# Worked example: surface energy and mean nearest-neighbour distance of films that contain iridium

For this exercise we take 16 films that contain iridium and tabulate their surface energy and mean nearest-neighbour distance. Every value was calculated with MACE-MPA-0, using MACE.

| crystal | crystal structure | film | surface energy (J/m²) | mean nearest-neighbour distance (Å) |
|---|---|---|---|---|
| PtIr3(001) | Pmmn | 10.9 Å | 3.03 | 2.65 |
| TaIr3(111) | Cu3Au type | 9.1 Å | 2.65 | 2.69 |
| PtIr(010) | Pmmn | 7.7 Å | 2.38 | 2.67 |
| Al6Co2CuIr3(10-10) | P-3m1 | 3.6 Å | 2.11 | 2.46 |
| PdIr(110) | P4/mmm | 7.8 Å | 2.09 | 2.63 |
| Pt2Ir(001) | Immm | 4.2 Å | 2.00 | 2.68 |
| Al2CoIr(110) | Heusler | 12.4 Å | 1.95 | 2.51 |
| CuIr(110) | P4/mmm | 7.5 Å | 1.88 | 2.58 |
| Ni2CuIr(110) | Pmmm | 4.2 Å | 1.75 | 2.52 |
| CoIrSi2(001) | P2_1 | 13.9 Å | 1.70 | 2.36 |
| CoIrSi4(11-20) | R-3m | 3.9 Å | 1.45 | 2.30 |
| CoIrSiGe(100) | P2_1 | 9.2 Å | 1.43 | 2.33 |
| Sc2PtIr(110) | P4/mmm | 6.8 Å | 1.34 | 2.75 |
| IrGe(001) | Pnma | 9.4 Å | 1.33 | 2.47 |
| La2AgIrSb2(11-20) | R3m | 7.1 Å | 0.76 | 2.76 |
| IrSn2(111) | fluorite | 11.0 Å | 0.72 | 2.76 |

At one end of the range of surface energies stands PtIr3(001), with 3.03 J/m². At the other end is IrSn2(111), with 0.72 J/m². No clear tendency links the mean nearest-neighbour distances to the surface energies of these crystals.